Table of change in volume per atom and distance to the site's neighbours for sulfur-doped crystals

For 7 sulfur-doped crystals, change in volume per atom and distance to the site's neighbours were calculated with PBEsol in the unnamed plane-wave code and are given in the table.

\begin{tabular}{lrrrr}
\hline
crystal & crystal structure & defect & change in volume (\%) & mean distance to neighbours (Å) \\
\hline
InAs & I-4m2 & S-doped, −3\% biaxial strain in the (001) plane, cell of 32 atoms & 0.390 & 2.6266 \\
ZrInAgTe3 & P-1 & S-doped, cell of 36 atoms & -0.878 & 2.5228 \\
Zr3InN2 & P6\_3/mmc & S-doped, cell of 36 atoms & 2.096 & 2.4558 \\
Zr2HfTiO8 & P2 & S-doped, cell of 48 atoms & 0.834 & 2.4364 \\
Ti5Ge3N & P6\_3/mcm & S-doped, cell of 36 atoms & 2.444 & 2.3563 \\
ZnAg2SiO4 & Pc & S-doped, cell of 32 atoms & 2.948 & 2.1566 \\
CsO2 & I4/mmm & S-doped, −2\% biaxial strain in the (001) plane, cell of 24 atoms & 2.292 & 1.5497 \\
\hline
\end{tabular}

Where the distance to the site's neighbours was larger, the change in volume per atom was mostly smaller. The comparison of S-doped InAs with S-doped ZrInAgTe3 ran the other way. With 2.6266 Å against 2.5228 Å, S-doped InAs had the larger distance to the site's neighbours, yet its change in volume per atom of 0.390 % was larger than the -0.878 % of S-doped ZrInAgTe3. The largest distance to the site's neighbours was found for S-doped InAs, at 2.6266 Å. The smallest distance to the site's neighbours was that of S-doped CsO2, at 1.5497 Å.